Listed below are 13 crystals of space group I4_1md with their band gaps, calculated in GPAW 26.7.0 at the LDA level. The structures used here come from a prior relaxation with PBEsol. The column of mean atomic mass is derived from the formula alone.

| crystal | band gap (eV) | mean atomic mass (u) |
|---|---|---|
| Sb2Te3 | 0.0 | 125 |
| In2Te3 | 1.1 | 122 |
| WMoN | 0.0 | 98 |
| Ga2TeS2 | 1.9 | 66 |
| NbP | 0.0 | 62 |
| HfTiO4 | 2.3 | 48 |
| HfSiO4 | 3.2 | 45 |
| GeSnO4 | 1.0 | 43 |
| SnSiO4 | 2.4 | 35 |
| ZrTiO4 | 2.3 | 34 |
| SiGeO4 | 2.9 | 27 |
| TiSiO4 | 1.5 | 23 |
| SiCO4 | 4.9 | 17 |

Crystals with a larger band gap tend to have a lower mean atomic mass. The tendency does not hold for HfSiO4 compared with TiSiO4. Although the band gap of HfSiO4 is larger, at 3.2 eV against 1.5 eV, its mean atomic mass of 45 u is higher than the 23 u of TiSiO4. A further exception concerns In2Te3 and NbP: In2Te3 has the larger band gap (1.1 eV against 0.0 eV), yet its mean atomic mass is higher (122 u against 62 u). The 8 crystals that contain oxygen have a mean band gap of 2.6 eV, the others a mean of 0.6 eV.

LDA usually gives band gaps below the measured values.